Calculated maximum gap near the Fermi level and maximum atomic spin moment of point defects in crystals that contain manganese

This table records the maximum gap near the Fermi level and maximum atomic spin moment calculated for 10 point defects in crystals that contain manganese. The unnamed code was used with HSE06 throughout. Before these calculations, all structures had been relaxed with PBE.

```
crystal     crystal structure                                      defect  max. gap near the Fermi level (eV)  max. spin moment of an atom (μB)
MnAlO3                    P-1   O vacancy (site 3 of 3), cell of 29 atoms                                2.21                              3.78
Li2MgMn3O8               R-3m                  Fe-doped, cell of 28 atoms                                3.08                              2.69
TiMn2SnO6                  R3                  Bi-doped, cell of 40 atoms                                1.87                              4.21
Mn5O8                    C2/m   O vacancy (site 2 of 3), cell of 25 atoms                                0.80                              3.92
Mn3O4                I4_1/amd                   S-doped, cell of 28 atoms                                1.60                              4.10
K2MnPI                   Ima2            K interstitial, cell of 31 atoms                                0.83                              4.23
Ba2MnO3                  C2/c  Ba vacancy (site 1 of 2), cell of 23 atoms                                1.42                              3.79
MnS                    Cmc2_1                 S vacancy, cell of 31 atoms                                2.59                              4.32
V2Mn2O7                  C2/m                 V vacancy, cell of 32 atoms                                2.41                              4.18
MnZnO2                     P1  Zn vacancy (site 1 of 2), cell of 31 atoms                                1.24                              4.02
```

The maximum atomic spin moment and the maximum gap near the Fermi level appeared unrelated across the table. Although Bi-doped TiMn2SnO6 and the K interstitial in K2MnPI were almost equal in maximum atomic spin moment (4.21 μB and 4.23 μB), their maximum gap near the Fermi level was not: 1.87 eV for Bi-doped TiMn2SnO6 and 0.83 eV for the K interstitial in K2MnPI.